This table summarises the ionisation energy, mean nearest-neighbour distance, electron affinity and surface energy of 14 films with (11-20) faces. The values are not measured but were calculated with PBEsol in VASP.

\begin{tabular}{lrrrrrr}
\hline
crystal & crystal structure & film & ionisation energy (eV) & mean nearest-neighbour distance (Å) & electron affinity (eV) & surface energy (J/m²) \\
\hline
GaAgO2(11-20) & P3m1 & 7.8 Å & 6.1 & 1.92 & 5.26 & -0.063 \\
YCoO3(11-20) & R-3c & 8.0 Å & 5.2 & 1.94 & 5.15 & 1.341 \\
AlGaO3(11-20) & R-3 & 4.9 Å & 6.8 & 1.83 & 4.69 & 1.738 \\
AlIn4Sb5(11-20) & R3m & 6.8 Å & 4.7 & 2.78 & 4.57 & 0.485 \\
MnZnTe2(11-20) & R3m & 6.5 Å & 4.6 & 2.61 & 4.55 & 0.375 \\
Sb(11-20) & R-3m & 6.5 Å & 4.6 & 2.79 & 4.46 & 0.510 \\
ZnHgS2(11-20) & P3m1 & 7.9 Å & 5.9 & 2.33 & 4.38 & 0.246 \\
GaSiO3(11-20) & P-31m & 9.4 Å & 7.4 & 1.77 & 4.15 & 1.217 \\
SnPbTe2(11-20) & R-3m & 9.0 Å & 4.6 & 2.98 & 3.98 & 0.319 \\
Al2Ga3SbAs4(11-20) & R3m & 4.1 Å & 5.3 & 2.43 & 3.76 & 0.539 \\
Cd5Te2SeS2(11-20) & R3m & 4.3 Å & 5.6 & 2.54 & 3.66 & 0.241 \\
LiAgCl2(11-20) & R-3m & 5.6 Å & 5.3 & 2.43 & 3.11 & 0.334 \\
MgTe(11-20) & wurtzite & 4.6 Å & 6.0 & 2.73 & 3.06 & 0.314 \\
KInS2(11-20) & R-3m & 5.8 Å & 4.6 & 2.65 & 2.87 & 0.422 \\
\hline
\end{tabular}

For GaAgO2(11-20) and MgTe(11-20) the ionisation energy is practically the same (6.1 eV and 6.0 eV), whereas the mean nearest-neighbour distance is not (1.92 Å and 2.73 Å). The table shows a broad inverse tendency: where the ionisation energy is higher, the mean nearest-neighbour distance is usually smaller.

One departure concerns MgTe(11-20) and YCoO3(11-20). With an ionisation energy of 6.0 eV, MgTe(11-20) exceeds YCoO3(11-20) (5.2 eV), while its mean nearest-neighbour distance, at 2.73 Å, is larger than that of YCoO3(11-20), at 1.94 Å. A similar exception is presented by AlIn4Sb5(11-20) and MnZnTe2(11-20). Of the two, AlIn4Sb5(11-20) has the higher ionisation energy (4.7 eV and 4.6 eV, respectively), while its mean nearest-neighbour distance of 2.78 Å is nonetheless larger than the value of 2.61 Å obtained for MnZnTe2(11-20). The mean ionisation energy is 6.4 eV among the 4 crystals that contain gallium and 5.1 eV among those that do not.